Net spin moment per atom and formation energy in a set of crystals of space group I4/mmm

For 7 crystals of space group I4/mmm, the net spin moment per atom and formation energy were calculated with r2SCAN, using VASP 6.6.1, and are listed in the table.

\begin{tabular}{lrr}
\hline
crystal & net moment per atom (μB) & formation energy (eV/atom) \\
\hline
ThMn2 & 2.044 & 0.459 \\
Co5Ni4 & 1.308 & -0.016 \\
SrMnSn2 & 0.994 & -0.338 \\
CoPd8 & 0.570 & -0.034 \\
Ga2NiO4 & 0.237 & -1.034 \\
Ba4TiTa2FeO12 & 0.210 & -3.173 \\
VBe12 & 0.049 & -0.115 \\
\hline
\end{tabular}

The formation energy is highest for ThMn2 and lowest for Ba4TiTa2FeO12, with values of 0.459 eV/atom and -3.173 eV/atom. Crystals with a higher formation energy tend to have a larger net spin moment per atom as well. Compare VBe12 with Ga2NiO4: the formation energy is -0.115 eV/atom for VBe12 and -1.034 eV/atom for Ga2NiO4, so VBe12 has the higher formation energy. Its net spin moment per atom, however, is smaller, 0.049 μB against 0.237 μB.